**Calculated Young's modulus, bulk modulus and lattice parameter a of crystals of space group F-43m that contain oxygen**

UPET 0.3.1 calculations with PET-MAD-S 1.6 gave the Young's modulus, bulk modulus and lattice parameter a of the 7 crystals of space group F-43m that contain oxygen in the table.

| crystal | Young's modulus (GPa) | bulk modulus (GPa) | a (Å) |
|---|---|---|---|
| BaSrVGaO6 | 268.1 | 173.34 | 7.8005 |
| BaHfMoO6 | 261.2 | 183.46 | 8.0145 |
| SrHfMoO6 | 199.3 | 187.85 | 7.9350 |
| Zn4SO7 | 93.1 | 141.75 | 8.1933 |
| Zn4TeO7 | 93.0 | 139.60 | 8.5738 |
| Zn4SeO7 | 86.4 | 136.36 | 8.3865 |
| Na4WMoO8 | 80.1 | 58.41 | 9.0606 |

On the whole, the lattice parameter a is smaller for crystals whose Young's modulus is higher. Not every pair fits. Although the Young's modulus of BaHfMoO6 is higher than that of SrHfMoO6 (261.2 GPa, 199.3 GPa), its lattice parameter a, 8.0145 Å, is larger than the 7.9350 Å of SrHfMoO6.